## Computed band gap, lattice parameter a and density of selected crystals of space group P-31c

For 6 crystals of space group P-31c, the band gap, lattice parameter a and density were calculated with PBE using Quantum ESPRESSO 7.5, and the results are collected in the table below. Unlike the other columns, the mean atomic mass was not calculated. It is fixed by the formula of each crystal. Calculations of this kind do not tell us whether all of these crystals can actually be made, and some of them exist only on paper.

```
crystal   mean atomic mass (u)  band gap (eV)   a (Å)  density (g/cm³)
CaLiAlF6                  20.9            7.7  5.0800              2.9
Ta6CN2                   125.1            0.0  5.3415             15.3
CaLiGaF6                  25.6            6.4  5.1622              3.4
SrGeTeS6                  53.4            0.2  6.3400              3.5
CaLiInF6                  30.6            5.5  5.3661              3.7
CaLiVF6                   23.5            0.3  5.1969              3.0
```

The lattice parameter a ranges from 5.0800 Å for CaLiAlF6 to 6.3400 Å for SrGeTeS6. On the whole, the mean atomic mass is higher where the lattice parameter a is larger. The trend does not hold everywhere. Compare SrGeTeS6 and Ta6CN2, with a lattice parameter a of 6.3400 Å and 5.3415 Å respectively. Although SrGeTeS6 has the larger lattice parameter a, its mean atomic mass of 53.4 u is lower than the 125.1 u found for Ta6CN2. With a lattice parameter a of 5.3415 Å, Ta6CN2 is very close to CaLiInF6 (5.3661 Å), but the mean atomic mass differs markedly between the two (125.1 u against 30.6 u). The lattice parameter a increases steadily along the series CaLiAlF6 5.0800 Å, CaLiGaF6 5.1622 Å, CaLiInF6 5.3661 Å, in which a single element is replaced by the next one down its group.